For 6 crystals of space group C2/c, the formation energy, band gap, density and mean nearest-neighbour distance were calculated with PBE in GPAW 26.7.0. The results are given below.

| crystal | formation energy (eV/atom) | band gap (eV) | density (g/cm³) | mean nearest-neighbour distance (Å) |
|---|---|---|---|---|
| CsGaS2 | -1.08 | 3.0 | 3.34 | 2.67 |
| BiSbO4 | -1.35 | 2.5 | 7.95 | 2.03 |
| SbAsO5 | -1.19 | 1.9 | 4.69 | 1.79 |
| CsGaTe2 | -0.75 | 1.5 | 4.36 | 3.01 |
| Cu2Te | 0.10 | 0.3 | 5.65 | 2.51 |
| TiNbVN3 | -1.21 | 0.0 | 6.62 | 2.10 |

At 0.10 eV/atom, the formation energy of Cu2Te is the highest in the set. The formation energy of BiSbO4, -1.35 eV/atom, is the lowest. In general, a higher formation energy goes with a larger mean nearest-neighbour distance in this table. The tendency does not hold for SbAsO5 and BiSbO4. Although SbAsO5 has a higher formation energy (-1.19 eV/atom against -1.35 eV/atom), its mean nearest-neighbour distance is smaller (1.79 Å against 2.03 Å). The band gaps here come from PBE, which usually gives smaller values than measurement. Measured volumes are usually slightly smaller than those from PBE. The calculated densities are therefore slightly too low.